Results for point defects in crystals that contain zinc: maximum atomic spin moment and maximum gap near the Fermi level

Here we report calculated maximum atomic spin moment and maximum gap near the Fermi level for 10 point defects in crystals that contain zinc. All values come from HSE03 calculations run in VASP. The geometries used throughout were relaxed beforehand with PBE, a different method from the one used for the properties.

```
crystal      crystal structure                                                                      defect  max. spin moment of an atom (μB)  max. gap near the Fermi level (eV)
ZnS                   wurtzite  H interstitial, −0.5% biaxial strain in the (0001) plane, cell of 37 atoms                               0.2                               2.017
ZnTe                  wurtzite        In-doped, +0.8% biaxial strain in the (0001) plane, cell of 36 atoms                               0.2                               1.236
ZnGeCl6                      –                                         Zn vacancy, sheet, cell of 31 atoms                               0.2                               3.058
ZnCdSe2                 Pmc2_1                                                Cd vacancy, cell of 31 atoms                               0.2                               1.389
Mg3ZnO4                 P4/mmm          P-doped, +1.6% biaxial strain in the (001) plane, cell of 32 atoms                               0.2                               1.643
ZnSiN2                     R3m                                                   C-doped, cell of 28 atoms                               0.2                               0.776
Mg2ZnCd3Te6               C222                                                  Bi-doped, cell of 24 atoms                               0.3                               0.895
CsLaZnTe3                 Cmcm                                                La vacancy, cell of 35 atoms                               0.4                               1.244
Li4ZnH3N3                 Imm2                                                                     8.33% C                               0.4                               1.536
Mg5ZnO6                   C2/m                                                   N-doped, cell of 24 atoms                               0.5                               2.924
```

The maximum gap near the Fermi level ranges from 0.776 eV for C-doped ZnSiN2 to 3.058 eV for the Zn vacancy in ZnGeCl6. The maximum gap near the Fermi level and the maximum atomic spin moment vary largely independently of each other across the table.